### Calculated outward shift of the neighbours, defect formation energy, maximum gap near the Fermi level and maximum shift of a host atom of point defects in crystals that contain nitrogen

Each row holds one of 11 point defects in crystals that contain nitrogen. The columns give the outward shift of the neighbours, defect formation energy, maximum gap near the Fermi level and maximum shift of a host atom, calculated with PBEsol in Quantum ESPRESSO.

\begin{tabular}{lrrrrrr}
\hline
crystal & crystal structure & defect & mean outward shift of neighbours (Å) & defect formation energy (eV) & max. gap near the Fermi level (eV) & max. shift of a host atom (Å) \\
\hline
AlIn2N3 & Cmc2\_1 & In-on-Al antisite, cell of 36 atoms & 0.20 & 3.337 & 0.762 & 0.205 \\
SiGe5N8 & Pm & Si-on-Ge antisite (site 1 of 5), cell of 28 atoms & -0.08 & -2.459 & 2.526 & 0.087 \\
Y2InN3 & P-3m1 & Y-on-In antisite, cell of 24 atoms & 0.01 & -3.715 & 0.917 & 0.043 \\
AlBN2 & R3m & B-on-Al antisite, cell of 64 atoms & -0.20 & -0.169 & 2.887 & 0.198 \\
Zr3N4 & I-43d & Zr vacancy, cell of 27 atoms & 0.44 & 7.973 & 1.694 & 0.801 \\
Ga2B3N5 & Cm & N vacancy (site 2 of 5), cell of 29 atoms & 0.15 & 2.862 & 1.470 & 0.297 \\
ScAlN2 & P3m1 & Sc-on-Al antisite, cell of 36 atoms & 0.13 & -1.074 & 3.255 & 0.174 \\
YScN2 & P3m1 & N vacancy (site 1 of 6), cell of 35 atoms & 0.11 & 3.276 & 0.355 & 0.143 \\
YSc2InN4 & P2/m & N vacancy (next to 2 In, 3 Sc and 1 Y), cell of 31 atoms & 0.05 & 2.416 & 0.326 & 0.138 \\
Ge2SiN4 & I-42d & Si vacancy, cell of 27 atoms & 0.06 & 10.756 & 1.706 & 0.130 \\
ScAlInN3 & P3m1 & In-on-Sc antisite, cell of 24 atoms & 0.04 & 4.736 & 1.757 & 0.052 \\
\hline
\end{tabular}

The Zr vacancy in Zr3N4 has the largest maximum shift of a host atom, with 0.801 Å. The Y-on-In antisite in Y2InN3 has the smallest, with 0.043 Å. The maximum shift of a host atom mostly rises with the outward shift of the neighbours. Crystals with a larger outward shift of the neighbours usually show a larger maximum shift of a host atom. Against the trend, the maximum shift of a host atom of the Si vacancy in Ge2SiN4 is smaller than that of the B-on-Al antisite in AlBN2, at 0.130 Å against 0.198 Å. This holds although the outward shift of the neighbours of the Si vacancy in Ge2SiN4 is larger, at 0.06 Å against -0.20 Å.

The defects carry no charge. Atoms are exchanged with the pure elements in the energy calculation.